### Sheets that contain selenium: minimum direct gap and ionisation energy

This table gives calculated values of the minimum direct gap and ionisation energy for 10 sheets that contain selenium. The calculations used PBE+rVV10L as implemented in VASP 6.6.1. Before these calculations, the structures were relaxed with a different method, PBE+D3(BJ).

```
crystal                   form  minimum direct gap (eV)  ionisation energy (eV)
Bi2Se3            single layer                     1.29                     5.9
HfSe2                 2 layers                     1.40                     5.5
PtSe2             single layer                     1.54                     5.7
SrSbSe3               2 layers                     1.59                     6.0
GaSe                  4 layers                     1.11                     5.2
Sb2Se3                2 layers                     0.85                     5.0
Bi2TeSe2  parallel, Se over Se                     1.02                     5.7
GaInSe2               2 layers                     1.23                     5.6
ZrSe2             single layer                     1.08                     5.5
As2Se3                4 layers                     0.69                     5.1
```

The highest ionisation energy in the table belongs to SrSbSe3 (6.0 eV), the lowest to Sb2Se3 (5.0 eV). The minimum direct gap generally follows the ionisation energy. A higher ionisation energy usually comes with a larger minimum direct gap, though not in every case. Bi2TeSe2 and HfSe2 go against this tendency. The ionisation energy of Bi2TeSe2 is higher (5.7 eV against 5.5 eV), while its minimum direct gap is smaller: 1.02 eV against 1.40 eV.